### Calculated densities of states near the Fermi level of crystals that contain indium

For 19 crystals that contain indium, the densities of states near the Fermi level were calculated with PW91 using FLEUR MaX-R8.1, and the results are gathered in the following table. The calculations start from crystal structures that had already been relaxed with PBE. It should be kept in mind that the mean atomic mass is determined by the formula and is not an outcome of the calculations.

<table>
<tr><th>crystal</th><th>DOS within 0.2 eV of the Fermi level (states/eV per atom)</th><th>mean atomic mass (u)</th></tr>
<tr><td>AlInSbP (R3m)</td><td>0.07</td><td>73.6</td></tr>
<tr><td>AlInSbP (P3m1)</td><td>0.08</td><td>73.6</td></tr>
<tr><td>In3Cu7 (C2)</td><td>0.26</td><td>78.9</td></tr>
<tr><td>AlInO3 (cubic perovskite)</td><td>0.27</td><td>38.0</td></tr>
<tr><td>In2Cu3Ag3 (Pm)</td><td>0.30</td><td>93.0</td></tr>
<tr><td>InAgAu2Sn (P3m1)</td><td>0.34</td><td>147.1</td></tr>
<tr><td>YInCu2 (Heusler)</td><td>0.36</td><td>82.7</td></tr>
<tr><td>MgIn (P4/mmm)</td><td>0.41</td><td>69.6</td></tr>
<tr><td>GaIn3Pt2 (P-4m2)</td><td>0.41</td><td>134.1</td></tr>
<tr><td>ZrInCuBi (P4/nmm)</td><td>0.44</td><td>119.6</td></tr>
<tr><td>In2AgSn (P4/mmm)</td><td>0.44</td><td>114.1</td></tr>
<tr><td>InCuPtSn (F-43m)</td><td>0.48</td><td>123.0</td></tr>
<tr><td>CrInCN (P4/mmm)</td><td>0.50</td><td>48.2</td></tr>
<tr><td>In2Ni3 (R-3m)</td><td>0.50</td><td>81.1</td></tr>
<tr><td>InNiAg (P6_3/mmc)</td><td>0.53</td><td>93.8</td></tr>
<tr><td>NaScInHg (P4/nmm)</td><td>0.56</td><td>95.8</td></tr>
<tr><td>InPt3 (Cu3Au type)</td><td>0.78</td><td>175.0</td></tr>
<tr><td>InCoNi (P6_3/mmc)</td><td>1.25</td><td>77.5</td></tr>
<tr><td>InCo4Ge (P-6m2)</td><td>1.75</td><td>70.5</td></tr>
</table>

Of all the crystals listed, InCo4Ge shows the highest density of states near the Fermi level (1.75 states/eV per atom), while the lowest density of states near the Fermi level belongs to AlInSbP (R3m) (0.07 states/eV per atom). For the crystals considered here, knowing the density of states near the Fermi level says little about the mean atomic mass, as no consistent relation between them can be seen.